Calculated formation energy, lattice parameter c and mean nearest-neighbour distance for crystals of space group I-42d that contain selenium

The table lists the formation energy, lattice parameter c and mean nearest-neighbour distance of 10 crystals of space group I-42d that contain selenium, calculated with MACE-MPA-0 in MACE. We take the mean atomic mass from the formula. It is not a calculation result.

```
crystal  formation energy (eV/atom)  mean atomic mass (u)    c (Å)  mean nearest-neighbour distance (Å)
AlAgSe2                       -0.63                    73  10.9255                                 2.49
AlAuSe2                       -0.48                    95  10.9812                                 2.49
AlCuSe2                       -0.64                    62  11.1630                                 2.43
GaCuSe2                       -0.50                    73  11.2982                                 2.44
Ga2GeSe                       -0.25                    73  11.5566                                 2.48
LiInSe2                       -0.89                    70  11.7904                                 2.58
InCuSe2                       -0.45                    84  11.8499                                 2.50
TlCuSe2                       -0.24                   106  11.9250                                 2.51
InAgSe2                       -0.44                    95  11.9719                                 2.66
MgCdSe2                       -0.94                    74  12.1948                                 2.62
```

Crystals with a larger mean nearest-neighbour distance mostly have a larger lattice parameter c as well. AlAgSe2 and GaCuSe2 go the other way. AlAgSe2 has the larger mean nearest-neighbour distance, 2.49 Å against 2.44 Å, and still its lattice parameter c is smaller, 10.9255 Å against 11.2982 Å. At 12.1948 Å, the lattice parameter c of MgCdSe2 is the largest in the set. AlAgSe2 has the smallest, 10.9255 Å.